### Computed values: formation energy, shear modulus and Poisson's ratio of crystals of space group P-3m1

The table below lists the formation energy, shear modulus and Poisson's ratio of 21 crystals of space group P-3m1, all calculated with MACE-MPA-0+D3(BJ) in MACE.

```
crystal,formation energy (eV/atom),shear modulus (GPa),Poisson's ratio
Ba3HfTi2O9,-3.4131,105,0.245
Ba3Hf2SnO9,-3.2491,95,0.245
HfZnAl2O6,-2.8717,71,0.269
Ce2TiO6,-3.3923,69,0.344
SrCaO2,-3.0938,69,0.221
AlGaCu2O4,-1.8494,65,0.324
ScGaCu2O4,-1.9754,42,0.355
SrCa2S3,-2.3216,39,0.228
Zn3H4O5,-1.3280,28,0.316
SrCa2Te3,-1.7197,26,0.225
Lu2GaInO6,-2.6635,24,0.426
Sn5Se2S8,-0.5172,23,0.246
Sc2CdSnO6,-2.4804,22,0.388
In4SeS3,-0.5804,22,0.255
In2SeS,-0.5501,17,0.286
SiSn4Se10,-0.3740,16,0.261
Bi4Sb2Se3,-0.1960,16,0.327
SnSiO4,-1.9952,11,0.440
Rb2ZnNiCl6,-1.5364,8,0.326
Cs2ScCoBr6,-1.6995,7,0.278
NaAg3C2O6,-1.0880,7,0.440
```

Next, compare shear modulus and formation energy. In this table, a higher shear modulus usually goes along with a lower formation energy. Not every pair follows it. Compare Zn3H4O5 and SnSiO4: the shear modulus of Zn3H4O5 is 28 GPa, that of SnSiO4 is 11 GPa, but for the formation energy we find -1.3280 eV/atom for Zn3H4O5 and -1.9952 eV/atom for SnSiO4, so the formation energy of Zn3H4O5 is higher.